For 14 point defects in crystals that contain cadmium, the maximum gap near the Fermi level and defect formation energy were calculated with PBEsol using Quantum ESPRESSO, and the table gives the results.

| crystal | crystal structure | defect | max. gap near the Fermi level (eV) | defect formation energy (eV) |
|---|---|---|---|---|
| Cd2TeS | R3m | S vacancy (site 1 of 2), cell of 31 atoms | 0.3 | 2.7 |
| ZnCd2Te2Se | P3m1 | Zn vacancy, cell of 23 atoms | 0.5 | 2.2 |
| CdSnO3 | C2/m | Sn-on-Cd antisite, cell of 30 atoms | 0.5 | −0.2 |
| Cd2SeS | P3m1 | Se-on-S antisite (site 1 of 2), cell of 32 atoms | 0.6 | 0.1 |
| Zn4CdSe5 | R3m | Se vacancy (site 4 of 5), cell of 29 atoms | 1.0 | 3.6 |
| Cd2TeSe | P-4m2 | Te vacancy, +2% biaxial strain in the (001) plane, cell of 31 atoms | 1.0 | 2.4 |
| ZnCdSiO4 | I2_12_12_1 | Si-on-Cd antisite, cell of 28 atoms | 1.2 | 0.7 |
| Zn2CdSeS2 | Imm2 | Zn-on-Cd antisite, cell of 30 atoms | 1.2 | −0.3 |
| Al2Cd3SnO8 | Cm | O vacancy (site 8 of 8), cell of 27 atoms | 1.2 | 2.1 |
| MgCd2S3 | P3m1 | S vacancy (next to 1 Cd and 3 Mg), cell of 23 atoms | 1.5 | 3.5 |
| CdS | wurtzite | S vacancy, cell of 35 atoms | 1.7 | 1.5 |
| BeCdSeS | Pmm2 | S vacancy, cell of 31 atoms | 1.9 | 2.6 |
| Mg2ZnCdS4 | R3m | Mg-on-Zn antisite, cell of 32 atoms | 2.0 | −1.3 |
| Mg6ZnCdO8 | P2/m | H interstitial, cell of 33 atoms | 2.2 | 2.1 |

The maximum gap near the Fermi level ranges from 0.3 eV for the S vacancy in Cd2TeS to 2.2 eV for the H interstitial in Mg6ZnCdO8. Across the table, the defect formation energy says little about the maximum gap near the Fermi level. Split by whether they contain magnesium, the crystals differ in mean maximum gap near the Fermi level: 1.9 eV for those 3, 1.0 eV for the others. Only neutral defects are considered. Atoms are exchanged with the pure elements in the energies given.